The table lists the volumes per atom of 11 crystals that contain silver, calculated with PBEsol in the unnamed code. The formula alone fixes the mean atomic mass, so it is not a result of the calculations.

| crystal | structure | volume per atom (Å³) | mean atomic mass (u) |
|---|---|---|---|
| AgHgI2 | P3m1 | 37.850 | 140.56 |
| LuAgTe2 | I4/mcm | 23.507 | 134.51 |
| AgSb | P3m1 | 21.792 | 114.81 |
| In4Ag3 | I4/mmm | 21.332 | 111.84 |
| GaAgSe2 | P3m1 | 21.322 | 83.88 |
| NaAgCl2 | Pmmn | 21.019 | 50.44 |
| CdAg5Pb2 | Pmm2 | 20.022 | 133.27 |
| InAg4 | P-6m2 | 17.906 | 109.26 |
| Rb2AgPdF6 | Fm-3m | 16.132 | 49.92 |
| Ag5RhMo2 | Amm2 | 15.939 | 104.27 |
| NiCu2Ag | P3m1 | 12.536 | 73.41 |

Crystals with a larger volume per atom mostly have a higher mean atomic mass. Compare NaAgCl2 and Ag5RhMo2: NaAgCl2 has the larger volume per atom (21.019 Å³, 15.939 Å³), but the lower mean atomic mass (50.44 u, 104.27 u). The volume per atom ranges from 12.536 Å³ for NiCu2Ag to 37.850 Å³ for AgHgI2. Compare In4Ag3 (volume per atom 21.332 Å³, mean atomic mass 111.84 u) with NaAgCl2 (volume per atom 21.019 Å³, mean atomic mass 50.44 u): close in volume per atom, clearly apart in mean atomic mass.